Calculated lattice parameter c and lattice parameter b of crystals of space group Immm that contain tellurium

Listed below are 6 crystals of space group Immm that contain tellurium together with their lattice parameter c and lattice parameter b. These values were obtained from PBE calculations in GPAW 26.7.0.

| crystal | c (Å) | b (Å) |
|---|---|---|
| HgPb2Te3 | 13.49 | 6.45 |
| Pb3TeSe2 | 13.41 | 6.35 |
| Sn3TeSe2 | 13.07 | 6.19 |
| Cd3TeSe2 | 12.50 | 5.90 |
| InTe | 12.22 | 4.51 |
| Sr2NiTeO6 | 9.90 | 5.51 |

The largest lattice parameter c in the table belongs to HgPb2Te3 (13.49 Å). The smallest belongs to Sr2NiTeO6 (9.90 Å). The data indicate that lattice parameter c and lattice parameter b tend to increase together. A larger lattice parameter c is mostly accompanied by a larger lattice parameter b. The tendency is not followed by InTe and Sr2NiTeO6. Here InTe has the larger lattice parameter c, 12.22 Å compared with 9.90 Å, while its lattice parameter b of 4.51 Å is smaller than the value of 5.51 Å for Sr2NiTeO6. A mean lattice parameter c of 12.99 Å is obtained for the 3 crystals that contain selenium, against 11.87 Å for all others.